Oxygen vacancies: defect formation energy and maximum gap near the Fermi level

Listed below are 12 oxygen vacancies together with their defect formation energy and maximum gap near the Fermi level, as calculated in VASP at the r2SCAN level.

\begin{tabular}{lrrrr}
\hline
crystal & crystal structure & defect & defect formation energy (eV) & max. gap near the Fermi level (eV) \\
\hline
Si3SnO8 & Immm & O vacancy (site 2 of 3), cell of 35 atoms & 4.190 & 3.590 \\
ScZn3AlO6 & R3m & O vacancy (site 6 of 6), cell of 32 atoms & 5.952 & 1.385 \\
Mg3ZnO4 & Pm-3m & O vacancy (next to 4 Mg and 2 Zn), cell of 31 atoms & 6.215 & 2.581 \\
HfTi3O8 & C222 & O vacancy (site 1 of 3), cell of 35 atoms & 5.988 & 2.462 \\
SrHfO3 & Pnma & O vacancy (site 1 of 2), cell of 39 atoms & 7.302 & 2.929 \\
LuScTa2O8 & C2 & O vacancy (site 1 of 4), cell of 23 atoms & 6.260 & 2.551 \\
Cd3Cu2Sn3O8 & C2 & O vacancy (next to 1 Cu and 1 Sn), cell of 31 atoms & 3.300 & 0.577 \\
ZrHfGe2O8 & I-4 & O vacancy (site 2 of 2), cell of 23 atoms & 4.390 & 3.128 \\
ZrTi3O8 & P2 & O vacancy (site 1 of 4), cell of 23 atoms & 6.087 & 2.573 \\
Sc2AlInO6 & R3 & O vacancy (site 1 of 2), cell of 39 atoms & 6.127 & 2.396 \\
MgZnSiO4 & Imma & O vacancy (next to 1 Mg, 2 Si and 1 Zn), cell of 27 atoms & 6.160 & 2.524 \\
MnAl2O4 & spinel & O vacancy, cell of 55 atoms & 6.519 & 2.607 \\
\hline
\end{tabular}

Knowing the defect formation energy of a crystal here tells us little about its maximum gap near the Fermi level. Of the crystals listed, the O vacancy in Si3SnO8 has the largest maximum gap near the Fermi level (3.590 eV) and the O vacancy in Cd3Cu2Sn3O8 the smallest (0.577 eV).

Defect energies are for neutral defects, with atoms exchanged with the pure elements.